Listed: formation energy, volume per atom and band gap of 12 crystals that contain caesium. All values were calculated with PBEsol in CP2K.

```
crystal,formation energy (eV/atom),volume per atom (Å³),band gap (eV)
Cs4Si3Te3 (Fmm2),-0.341,42.2,0.0
Cs2TeBr5Cl (I4mm),-1.298,35.7,1.9
CsRbSnPbCl6 (P2/m),-1.543,34.2,1.5
CsPTeH2O3 (Cm),-1.428,19.3,2.5
CsRbTl2Cl6 (F-43m),-1.326,33.7,0.6
Cs4TiGeCl12 (R-3m),-1.754,30.2,2.2
Cs4NbGaCl12 (R-3m),-1.729,30.2,0.5
Cs2SnPbCl6 (P4/m),-1.564,34.8,1.5
Cs2BiSbTe4 (C2/m),-0.570,40.3,0.7
CsSnI2Br (Pmmm),-1.209,43.8,1.3
Cs2SeBr6 (Fm-3m),-1.186,34.5,1.6
Cs2TeBrCl5 (I4mm),-1.380,32.9,2.3
```

Where the volume per atom is larger, the formation energy is mostly higher too. An exception is Cs2SnPbCl6: its volume per atom is larger than that of CsRbTl2Cl6 (34.8 Å³ against 33.7 Å³), yet its formation energy is lower (−1.564 eV/atom against −1.326 eV/atom). A further exception is found for Cs2TeBr5Cl and Cs2SeBr6: Cs2TeBr5Cl has the larger volume per atom (35.7 Å³ against 34.5 Å³), yet its formation energy is lower than that of Cs2SeBr6 (−1.298 eV/atom against −1.186 eV/atom).